Density of states near the Fermi level, product of resistivity and mean free path and basal-plane Drude plasma energy computed for a set of crystals of space group P3m1 that contain nitrogen

We ran PBEsol calculations in GPAW on 7 crystals of space group P3m1 that contain nitrogen and collected their density of states near the Fermi level, product of resistivity and mean free path and basal-plane Drude plasma energy in the table below.

| crystal | DOS within 0.2 eV of the Fermi level (states/eV per atom) | resistivity × mean free path (×10⁻¹⁶ Ω m²) | basal-plane Drude plasma energy (eV) |
|---|---|---|---|
| NbVCN | 0.66 | 9.575 | 4.7 |
| TaWN | 0.57 | 6.374 | 6.8 |
| TiWN | 0.40 | 10.087 | 5.3 |
| ZrHfCN | 0.32 | 13.842 | 3.7 |
| ZrWN | 0.31 | 13.344 | 4.8 |
| HfWN | 0.30 | 13.150 | 4.9 |
| HfNbCN | 0.18 | 24.851 | 2.8 |

The density of states near the Fermi level ranges from 0.18 states/eV per atom for HfNbCN up to 0.66 states/eV per atom for NbVCN. If you sort by product of resistivity and mean free path, you will see the density of states near the Fermi level fall as the product of resistivity and mean free path rises for most of the crystals, though not for every one. For ZrHfCN and HfWN the rule breaks down. The product of resistivity and mean free path is 13.842 ×10⁻¹⁶ Ω m² for ZrHfCN and 13.150 ×10⁻¹⁶ Ω m² for HfWN, while the density of states near the Fermi level is 0.32 states/eV per atom for ZrHfCN and 0.30 states/eV per atom for HfWN, so the density of states near the Fermi level of ZrHfCN is higher.